The 11 films that contain sulfur in the table below are compared by their ionisation energy and band gap. Every entry is a calculated value, obtained with RPBE as implemented in SIESTA. Relaxation of the crystal structures preceded these calculations and was carried out with PBEsol.

```
crystal           crystal structure    film  ionisation energy (eV)  band gap (eV)
ZnHgSeS(11-20)                 P3m1   4.0 Å                    5.70          2.350
AgPS3(010)                     C2/m  13.5 Å                    5.12          1.450
Cd3Se2S(11-20)                P-3m1   7.9 Å                    5.18          0.791
HfSnS4(100)                    P2_1   6.2 Å                    6.51          1.598
ReMoTe2S2(110)                 Imm2  10.0 Å                    4.45          0.199
Sr4Se3S(10-10)                 R-3m   6.3 Å                    3.82          1.385
MgZn3S4(11-20)                 P3m1   5.7 Å                    6.14          3.412
Mg5TeS4(11-20)                 R-3m   5.7 Å                    3.98          0.195
MgCd3Se3S(11-20)                R3m  10.6 Å                    5.77          1.930
PbSO3(010)                   P2_1/m   8.0 Å                    5.73          2.614
MgS(10-10)                   P6_3mc   6.9 Å                    6.06          3.309
```

The largest band gap in the table belongs to MgZn3S4(11-20) (3.412 eV), the smallest to Mg5TeS4(11-20) (0.195 eV). Broadly speaking, ionisation energy and band gap increase together in this table.

One departure from the rule concerns HfSnS4(100) and PbSO3(010). Although HfSnS4(100) has the higher ionisation energy (6.51 eV, compared with 5.73 eV), its band gap of 1.598 eV is smaller than the 2.614 eV of PbSO3(010). One more counterexample is found in ReMoTe2S2(110) and Sr4Se3S(10-10). Even though ReMoTe2S2(110) has the higher ionisation energy of the two (4.45 eV versus 3.82 eV), the band gap of ReMoTe2S2(110) is smaller, at 0.199 eV compared with 1.385 eV.